### Table of lattice parameter a and density for crystals with the cubic Laves structure

The table below lists the lattice parameter a and density of 16 crystals with the cubic Laves structure, as calculated with PBE in VASP. Of the quantities listed, only the mean atomic mass is obtained from the formula rather than from the calculations.

| crystal | a (Å) | density (g/cm³) | mean atomic mass (u) |
|---|---|---|---|
| Ta2Sn | 7.919 | 12.86 | 160 |
| MgTl2 | 9.057 | 7.74 | 144 |
| Ru2Sb | 7.449 | 10.41 | 108 |
| Sb2As | 8.657 | 6.52 | 106 |
| CsRb2 | 13.428 | 1.67 | 101 |
| Ru2Mo | 7.117 | 10.98 | 99 |
| ZrMo2 | 7.616 | 8.52 | 94 |
| MnRh2 | 7.202 | 9.27 | 87 |
| CdGe2 | 8.039 | 6.59 | 86 |
| PdGe2 | 7.565 | 7.72 | 84 |
| TaSi2 | 6.956 | 9.36 | 79 |
| Li2Bi | 8.037 | 5.70 | 74 |
| HfN2 | 6.295 | 11.00 | 69 |
| Ni2Cu | 6.551 | 8.52 | 60 |
| Zn2O | 6.827 | 6.13 | 49 |
| ScSi2 | 7.194 | 3.61 | 34 |

As the lattice parameter a increases, the mean atomic mass mostly increases too. Not every pair follows this pattern. For Li2Bi the lattice parameter a is 8.037 Å and for Ru2Mo it is 7.117 Å, so Li2Bi has the larger lattice parameter a, yet the mean atomic mass of Li2Bi, 74 u, is lower than the 99 u of Ru2Mo. It is usual for PBE to give slightly larger volumes than are measured, and correspondingly slightly lower densities.